For 19 films that contain aluminium, we calculated the ionisation energy, electron affinity, minimum direct gap and surface energy with r2SCAN, using VASP. The results are collected in the table.

| crystal | crystal structure | film | ionisation energy (eV) | electron affinity (eV) | minimum direct gap (eV) | surface energy (J/m²) |
|---|---|---|---|---|---|---|
| Li3Al2GaO6(010) | C2/m | 12.8 Å | 6.259 | 2.1 | 4.2 | 2.221 |
| ScAlO3(11-20) | R-3 | 10.0 Å | 6.576 | 2.5 | 4.1 | 1.673 |
| Al3GaO6(11-20) | R-3 | 7.3 Å | 8.058 | 4.2 | 3.8 | 1.727 |
| AlGaO3(010) | Cc | 5.6 Å | 7.349 | 3.6 | 3.7 | 1.218 |
| ScAlN2(11-20) | R3m | 6.6 Å | 4.417 | 2.1 | 2.4 | 1.591 |
| AlP(11-20) | wurtzite | 15.4 Å | 5.942 | 3.7 | 2.2 | 0.950 |
| Al4PN3(11-20) | P3m1 | 4.9 Å | 5.247 | 3.4 | 2.1 | 1.358 |
| AlInAs2(11-20) | P3m1 | 8.3 Å | 5.532 | 3.7 | 1.9 | 0.581 |
| AlGa2N3(100) | Cmc2_1 | 4.7 Å | 5.697 | 3.8 | 1.8 | 2.102 |
| Al2GaAs3(11-20) | P3m1 | 8.0 Å | 5.515 | 4.1 | 1.7 | 0.804 |
| AlGa2Sb3(11-20) | P3m1 | 4.4 Å | 5.138 | 3.8 | 1.6 | 0.484 |
| AlCdAsSe(11-20) | R3m | 6.2 Å | 5.634 | 4.2 | 1.4 | 0.586 |
| AlIn2As3(010) | Imm2 | 6.3 Å | 5.194 | 4.4 | 1.2 | 0.665 |
| AlIn2As2P(010) | Imm2 | 6.2 Å | 5.255 | 4.4 | 1.2 | 0.690 |
| ScAl5N6(010) | C2/m | 8.8 Å | 4.847 | 3.7 | 1.2 | 3.665 |
| AlGa2Sb2As(100) | Imm2 | 4.3 Å | 5.114 | 4.0 | 1.1 | 0.523 |
| AlGa3InP5(11-20) | R3m | 5.9 Å | 5.675 | 4.9 | 0.9 | 0.907 |
| Al2InAs3(11-20) | P3m1 | 6.2 Å | 5.506 | 4.8 | 0.9 | 0.764 |
| AlSiP3(001) | Pnma | 9.1 Å | 5.361 | 4.9 | 0.8 | 0.753 |

On average, the electron affinity is 2.8 eV for the 3 crystals that contain scandium. For the remaining crystals it is 4.0 eV. Crystals with a larger electron affinity tend to have a smaller minimum direct gap. One exception is Al3GaO6(11-20), whose electron affinity of 4.2 eV is larger than the 3.7 eV of ScAl5N6(010), whilst its minimum direct gap, 3.8 eV, is larger than 1.2 eV.